## Films that contain germanium: surface energy, band gap and electron affinity

This screening covers 6 films that contain germanium. For each crystal, the surface energy, band gap and electron affinity were computed at the r2SCAN level using VASP.

| crystal | crystal structure | film | surface energy (J/m²) | band gap (eV) | electron affinity (eV) |
|---|---|---|---|---|---|
| TiGeO4(100) | P-42_1m | 4.6 Å | 1.0 | 3.57 | 4.970 |
| Al2SiGeO7(010) | Cm | 11.8 Å | 1.9 | 3.63 | 3.757 |
| ThGeO4(001) | I4_1/a | 5.7 Å | 1.1 | 4.40 | 2.509 |
| Ge2SnO6(001) | C2/c | 5.3 Å | 1.4 | 1.71 | 5.552 |
| Cu2GeS3(010) | Cc | 11.2 Å | 0.5 | 0.74 | 4.431 |
| Ca2Ge(010) | Pnma | 7.2 Å | 0.9 | 0.24 | 3.019 |

Of all crystals listed, ThGeO4(001) has the largest band gap (4.40 eV). Ca2Ge(010) has the smallest band gap (0.24 eV). The band gap generally increases with the surface energy. This holds for most, though not necessarily all, of the crystals. The trend does not hold for Al2SiGeO7(010) and ThGeO4(001). Al2SiGeO7(010) has a higher surface energy than ThGeO4(001) (1.9 J/m² and 1.1 J/m²). Its band gap of 3.63 eV is still smaller than the 4.40 eV of ThGeO4(001).